Volume per atom and formation energy of crystals of space group Cmmm

This table gives calculated values of volume per atom and formation energy for 15 crystals of space group Cmmm. The calculations were done with PBE in SIESTA. Only the mean atomic mass column was not calculated in this way: it is taken from the formula.

```json
[
  {"crystal": "W3H8", "mean atomic mass (u)": 50.87, "volume per atom (Å³)": 8.33, "formation energy (eV/atom)": 0.470},
  {"crystal": "ZrNiH2", "mean atomic mass (u)": 37.98, "volume per atom (Å³)": 8.98, "formation energy (eV/atom)": -0.393},
  {"crystal": "ZrTi3N4", "mean atomic mass (u)": 36.36, "volume per atom (Å³)": 10.34, "formation energy (eV/atom)": -1.919},
  {"crystal": "Nb5MoN6", "mean atomic mass (u)": 53.71, "volume per atom (Å³)": 10.78, "formation energy (eV/atom)": -1.032},
  {"crystal": "TaNb3O8", "mean atomic mass (u)": 48.97, "volume per atom (Å³)": 12.02, "formation energy (eV/atom)": -2.665},
  {"crystal": "MgZnGe2O4", "mean atomic mass (u)": 37.37, "volume per atom (Å³)": 12.08, "formation energy (eV/atom)": -1.304},
  {"crystal": "BaSr2Sn3O9", "mean atomic mass (u)": 54.18, "volume per atom (Å³)": 14.42, "formation energy (eV/atom)": -2.170},
  {"crystal": "Al4As3N", "mean atomic mass (u)": 43.34, "volume per atom (Å³)": 16.49, "formation energy (eV/atom)": -0.178},
  {"crystal": "Ga4As3N", "mean atomic mass (u)": 64.71, "volume per atom (Å³)": 17.76, "formation energy (eV/atom)": 0.148},
  {"crystal": "Na7InO4", "mean atomic mass (u)": 28.31, "volume per atom (Å³)": 17.93, "formation energy (eV/atom)": -1.043},
  {"crystal": "TiAl8Ir3", "mean atomic mass (u)": 70.03, "volume per atom (Å³)": 18.13, "formation energy (eV/atom)": -0.443},
  {"crystal": "ZrTi3Se8", "mean atomic mass (u)": 72.22, "volume per atom (Å³)": 24.05, "formation energy (eV/atom)": -1.085},
  {"crystal": "TaSbSe4", "mean atomic mass (u)": 103.10, "volume per atom (Å³)": 27.80, "formation energy (eV/atom)": -0.295},
  {"crystal": "Ga4Te3S", "mean atomic mass (u)": 86.72, "volume per atom (Å³)": 27.96, "formation energy (eV/atom)": -0.311},
  {"crystal": "Pb4Te3S", "mean atomic mass (u)": 155.46, "volume per atom (Å³)": 31.84, "formation energy (eV/atom)": -0.280}
]
```

As a rule, crystals with a higher mean atomic mass also have a larger volume per atom, though there are exceptions. Compare W3H8 with Na7InO4. Although W3H8 has the higher mean atomic mass of the two (50.87 u and 28.31 u), its volume per atom of 8.33 Å³ is smaller than the 17.93 Å³ of Na7InO4. Nb5MoN6 and Al4As3N form another exception: Nb5MoN6 has the higher mean atomic mass (53.71 u against 43.34 u), yet its volume per atom of 10.78 Å³ is smaller than that of Al4As3N, which is 16.49 Å³. The volume per atom ranges from 8.33 Å³ for W3H8 up to 31.84 Å³ for Pb4Te3S.